Calculated minimum optical phonon frequency and density for crystals that contain sulfur

For each of 11 crystals that contain sulfur, the minimum optical phonon frequency and density were calculated with r2SCAN, using the unnamed plane-wave code, and are entered in the table.

\begin{tabular}{lrrr}
\hline
crystal & structure & min. optical phonon at Γ (cm⁻¹) & density (g/cm³) \\
\hline
SnPb2S3 & Immm & -110 & 6.7 \\
CuBiS2 & I-42d & -40 & 5.8 \\
ZnCd5S6 & P3m1 & 26 & 4.7 \\
ZnCd3HgS5 & Cm & 27 & 5.2 \\
MgS & P4\_2/mnm & 46 & 2.0 \\
Na2CuPS4 & I-4 & 54 & 2.7 \\
Ba5SeS4 & C2/m & 60 & 4.4 \\
Zn2SeS & I-42d & 80 & 4.8 \\
AlGaCu2S4 & I-42m & 92 & 4.0 \\
LiHS & Ama2 & 135 & 1.4 \\
LiAlS2 & I-42d & 139 & 2.1 \\
\hline
\end{tabular}

Most crystals with a higher minimum optical phonon frequency have a lower density, but the trend is not strict. Compare Zn2SeS with MgS: Zn2SeS has the higher minimum optical phonon frequency (80 cm⁻¹ against 46 cm⁻¹) but the higher density (4.8 g/cm³ against 2.0 g/cm³). The highest density in the table is that of SnPb2S3 (6.7 g/cm³), the lowest that of LiHS (1.4 g/cm³).

Where the table shows a negative frequency, read it as imaginary. It indicates that the structure is unstable in this form.